# Mean nearest-neighbour distance, Poisson's ratio, band gap and shear modulus, computed for crystals that contain silver

The following table gives mean nearest-neighbour distance, Poisson's ratio, band gap and shear modulus for 14 crystals that contain silver, as calculated by tblite at the GFN1-xTB level.

| crystal | structure | mean nearest-neighbour distance (Å) | Poisson's ratio | band gap (eV) | shear modulus (GPa) |
|---|---|---|---|---|---|
| Ag4Br3Cl | P-43m | 2.67 | 0.4335 | 2.62 | 5 |
| Ag4BrCl3 | P-43m | 2.64 | 0.4353 | 2.64 | 5 |
| Ag3AuCl4 | P-43m | 2.62 | 0.4397 | 1.89 | 5 |
| AgBr | zinc blende | 2.74 | 0.4290 | 2.61 | 6 |
| CuAg3Br4 | P-43m | 2.60 | 0.4246 | 2.26 | 6 |
| Ag3BrCl2 | Immm | 2.78 | 0.4389 | 1.73 | 7 |
| Ag4BrCl3 | Pm-3m | 2.83 | 0.4302 | 1.64 | 9 |
| CuAgHgI4 | P222 | 2.73 | 0.2866 | 2.94 | 9 |
| Ag2BrCl | P4/mmm | 2.85 | 0.4259 | 1.56 | 9 |
| Cu3AgCl4 | P-43m | 2.41 | 0.4141 | 1.73 | 10 |
| CuAg3Br4 | Pm-3m | 2.88 | 0.4080 | 1.56 | 11 |
| Ag2ICl | R-3m | 2.90 | 0.3967 | 1.50 | 12 |
| Cu3AgBr4 | Pm-3m | 2.77 | 0.3774 | 1.11 | 17 |
| AgW3S3 | P6_3/m | 2.58 | 0.3759 | 0.00 | 28 |

Band gap and shear modulus tend to move in opposite directions across the table. The tendency does not hold for CuAgHgI4 compared with Ag3AuCl4. Although CuAgHgI4 has the larger band gap (2.94 eV, against 1.89 eV for Ag3AuCl4), its shear modulus of 9 GPa is higher than the 5 GPa of Ag3AuCl4.